**Shear modulus, minimum optical phonon frequency, maximum zone-centre phonon frequency without LO shift and volume per atom for a set of crystals of space group Cm**

The table lists the shear modulus, minimum optical phonon frequency, maximum zone-centre phonon frequency without LO shift and volume per atom of 17 crystals of space group Cm, calculated with MACE-MPA-0 in MACE 0.3.16.

| crystal | shear modulus (GPa) | min. optical phonon at Γ (cm⁻¹) | max. phonon at Γ, no LO shift (cm⁻¹) | volume per atom (Å³) |
|---|---|---|---|---|
| Nb2AsP3 | 77 | 131.1 | 343.3 | 16.4 |
| FePtB | 36 | 60.0 | 566.5 | 11.1 |
| Co2NiCu | 90 | 127.2 | 263.4 | 11.2 |
| Co5Pd3Si8 | 70 | 58.5 | 388.8 | 12.8 |
| TaNb3V2C3 | 84 | 104.8 | 607.2 | 13.1 |
| CoNiCu | 69 | 119.9 | 261.6 | 11.2 |
| GeSn3C2 | 29 | 51.1 | 498.4 | 20.0 |
| Al8Si3C3 | 28 | 84.2 | 678.5 | 15.0 |
| AlGa2BSb4 | 25 | 49.8 | 420.7 | 26.8 |
| MgSn5O6 | 13 | 42.6 | 510.5 | 18.7 |
| In2Ni3Au2 | 23 | 54.9 | 199.9 | 17.1 |
| CoNiSnS4 | 22 | 69.3 | 370.2 | 18.6 |
| FeCo3B4 | 128 | 121.1 | 703.0 | 7.8 |
| YSc3Ga2N6 | 44 | 85.9 | 610.8 | 13.9 |
| Lu2NbAlO7 | 48 | 87.5 | 889.5 | 14.4 |
| AlGa5P4N2 | 38 | 83.3 | 437.1 | 17.5 |
| Ru8Si7Ge | 112 | 103.0 | 382.5 | 14.0 |

Crystals with a higher shear modulus mostly have a higher minimum optical phonon frequency as well. Compare Co5Pd3Si8 and Al8Si3C3: the shear modulus is 70 GPa against 28 GPa, so higher for Co5Pd3Si8, but the minimum optical phonon frequency of Co5Pd3Si8, 58.5 cm⁻¹, is lower than the 84.2 cm⁻¹ of Al8Si3C3. GeSn3C2 and CoNiSnS4 form one more exception, as GeSn3C2 has the higher shear modulus of the two (29 GPa and 22 GPa) but a lower minimum optical phonon frequency (51.1 cm⁻¹ and 69.3 cm⁻¹). The minimum optical phonon frequency ranges from 42.6 cm⁻¹ for MgSn5O6 to 131.1 cm⁻¹ for Nb2AsP3.